Computed lattice parameter a and density for a set of crystals with the cubic perovskite structure

Here you find 13 crystals with the cubic perovskite structure with their lattice parameter a and density, each calculated with vdW-DF in SIESTA 5.4.2.

```
crystal  a (Å)  density (g/cm³)
PbZrO3   4.229             7.61
SnPbO3   4.205             8.35
HfPbO3   4.198             9.73
CaHfO3   4.137             6.25
CaSnO3   4.130             4.87
KTaO3    4.049             6.70
PbTiO3   4.008             7.81
CaMoO3   3.996             4.79
SrTiO3   3.977             4.85
CaTiO3   3.919             3.75
LaAlO3   3.851             6.22
CaVO3    3.841             4.07
VAlO3    3.662             4.26
```

- HfPbO3 has the highest density in the table, 9.73 g/cm³, and CaTiO3 has the lowest, 3.75 g/cm³.
- As the lattice parameter a rises, the density tends to rise too.
- The tendency breaks for CaHfO3 and PbTiO3. With 4.137 Å against 4.008 Å, the lattice parameter a of CaHfO3 is larger, yet its density (6.25 g/cm³) is lower than that of PbTiO3 (7.81 g/cm³).
- CaMoO3 and LaAlO3 also break the trend: CaMoO3 has the larger lattice parameter a (3.996 Å against 3.851 Å), yet its density is lower (4.79 g/cm³ against 6.22 g/cm³).
- With lattice parameters a of 4.008 Å and 3.996 Å, PbTiO3 and CaMoO3 are close in lattice parameter a, yet their densities (7.81 g/cm³ against 4.79 g/cm³) are clearly apart.
- Averaged over the 4 crystals that contain lead, the density comes to 8.38 g/cm³. The other crystals give a mean of 5.08 g/cm³.